Table of minimum direct gap and formation energy for crystals that contain chlorine

Listed are 12 crystals that contain chlorine with their minimum direct gap and formation energy, all computed at the PBEsol level in GPAW 26.7.0.

| crystal | structure | minimum direct gap (eV) | formation energy (eV/atom) |
|---|---|---|---|
| RbCl | CsCl type | 5.1 | −1.9627 |
| Mg3H2Cl4 | I4/mmm | 3.7 | −1.2127 |
| CsTlSn2Cl6 | P4/mmm | 0.5 | −1.2309 |
| Li4BrCl3 | P4/mmm | 3.8 | −1.5612 |
| MgCdCl4 | I-4 | 4.0 | −1.4413 |
| Cs5Br2Cl3 | Cmmm | 4.7 | −1.9665 |
| Cu2Ag3Cl5 | C2/m | 0.7 | −0.4043 |
| CsRbCl2 | P-3m1 | 4.9 | −1.9839 |
| Rb5PCl2 | P4/mmm | 0.8 | −0.9707 |
| Cs3LuBr3Cl3 | R3m | 4.4 | −2.0677 |
| InAgCl2 | R-3m | 2.0 | −0.5799 |
| Na6S2ClO8F | Fm-3m | 4.8 | −1.9752 |

Of these crystals, RbCl has the largest minimum direct gap, at 5.1 eV, and CsTlSn2Cl6 the smallest minimum direct gap, at 0.5 eV. Where the minimum direct gap is larger, the formation energy is mostly lower. RbCl and Cs3LuBr3Cl3 run against the tendency. RbCl has the larger minimum direct gap, 5.1 eV against 4.4 eV, yet the higher formation energy, −1.9627 eV/atom against −2.0677 eV/atom. InAgCl2 is also an exception: its minimum direct gap is larger than that of CsTlSn2Cl6 (2.0 eV against 0.5 eV), yet its formation energy, −0.5799 eV/atom, is higher than the −1.2309 eV/atom of CsTlSn2Cl6.